Calculated maximum gap near the Fermi level and maximum atomic spin moment for point defects in crystals that contain chlorine

This table covers 8 point defects in crystals that contain chlorine. Its columns give the maximum gap near the Fermi level and maximum atomic spin moment. The numbers come from PBEsol calculations run in SIESTA 5.4.2. Before these calculations, the structures were relaxed. The method used for that step was r2SCAN.

| crystal | crystal structure | defect | max. gap near the Fermi level (eV) | max. spin moment of an atom (μB) |
|---|---|---|---|---|
| Ca2Br3Cl | Pm | Ag-doped, cell of 24 atoms | 3.925 | 0.3 |
| Na4AgCl5 | Immm | Te-doped, cell of 30 atoms | 2.114 | 0.4 |
| Cs2NaLaCl6 | Fm-3m | Te-doped, cell of 30 atoms | 3.183 | 0.8 |
| InCl3 | – | Ti-doped, sheet, cell of 32 atoms | 2.752 | 0.9 |
| LaClO | P4/nmm | S-doped, cell of 48 atoms | 3.180 | 0.6 |
| CsRbNi2Cl6 | P-6m2 | F interstitial, cell of 31 atoms | 0.303 | 1.4 |
| Rb3Cr2Cl9 | P6_3/mmc | Ta-doped, cell of 28 atoms | 1.049 | 3.2 |
| Li3ClO | Pm-3m | N-doped, cell of 40 atoms | 3.824 | 0.8 |

The maximum gap near the Fermi level and the maximum atomic spin moment tend to move in opposite directions. Where the maximum gap near the Fermi level is larger, the maximum atomic spin moment is usually smaller. A few crystals may not follow this. Take Te-doped Cs2NaLaCl6 and Te-doped Na4AgCl5 as a counterexample. Their maximum gap near the Fermi level values are 3.183 eV and 2.114 eV. Their maximum atomic spin moment values are 0.8 μB and 0.4 μB. So Te-doped Cs2NaLaCl6 has the larger maximum gap near the Fermi level, but its maximum atomic spin moment is larger.